I ran PET-MAD-S 1.6 calculations in UPET 0.3.1 on 10 crystals of four elements, and the table below collects their formation energy and Young's modulus.

```
crystal      structure  formation energy (eV/atom)  Young's modulus (GPa)
CdSnPb2S4       P4/mmm                      -0.597                  73.72
GeSn2Te2Se       P-3m1                      -0.230                  64.93
K2AgWI6          Fm-3m                      -0.677                  20.40
Si8GeSnC10          P1                      -0.127                 385.57
Zr3HfC3N          Amm2                      -1.349                 390.55
MgZn2BeTe4        P3m1                      -0.642                  56.03
Zn3BeSeS3          R3m                      -0.992                  96.19
GaBSbP            P3m1                      -0.106                 147.24
AlGa3Sb2As2         Cm                      -0.317                  82.11
Cd2CuAuPb2        F222                       0.016                  31.14
```

In this table, the Young's modulus and the formation energy show no clear relation. Of all entries, Cd2CuAuPb2 shows the highest formation energy, 0.016 eV/atom. At the other end is Zr3HfC3N, with -1.349 eV/atom.